### Calculated density and longitudinal speed of sound of crystals of three elements

Using VASP 6.6.1 at the PBE level, the density and longitudinal speed of sound were computed for 11 crystals of three elements, and the table below reports them. Unlike the other columns, the mean atomic mass comes from the formula of each crystal rather than from the calculations.

```
crystal   structure  density (g/cm³)  longitudinal speed of sound (km/s)  mean atomic mass (u)
Cd2HgTe3      I-4m2            6.133                                 2.9                 134.7
MgSn3Se4      Pm-3m            5.476                                 4.0                  87.0
Ba3CdO4       Pm-3m            5.988                                 4.5                  73.5
CdPdO2         Pmna            7.129                                 4.7                  62.7
NiBiO3          R3c            8.930                                 4.7                  63.1
KNbO3          Amm2            4.452                                 6.0                  36.0
Ga4P3N        P-43m            4.377                                 6.1                  48.2
Li2HfN2       P-3m1            7.317                                 6.4                  44.1
FeCo2Si     Heusler            7.556                                 6.4                  50.4
Al2CoRh      P4/mmm            7.112                                 6.7                  54.0
Ta2VB6         R-3m            9.954                                 7.6                  53.1
```

In general, a higher longitudinal speed of sound goes along with a lower mean atomic mass in these crystals, with some exceptions. Not every pair fits the tendency. The longitudinal speed of sound of Al2CoRh (6.7 km/s) is higher than that of KNbO3 (6.0 km/s), but the mean atomic mass of Al2CoRh, 54.0 u, is higher than the 36.0 u found for KNbO3. The highest longitudinal speed of sound in this set belongs to Ta2VB6 (7.6 km/s), and the lowest longitudinal speed of sound belongs to Cd2HgTe3 (2.9 km/s). A mean longitudinal speed of sound of 4.0 km/s is found for the 3 crystals that contain cadmium, and one of 6.0 km/s for the remaining crystals.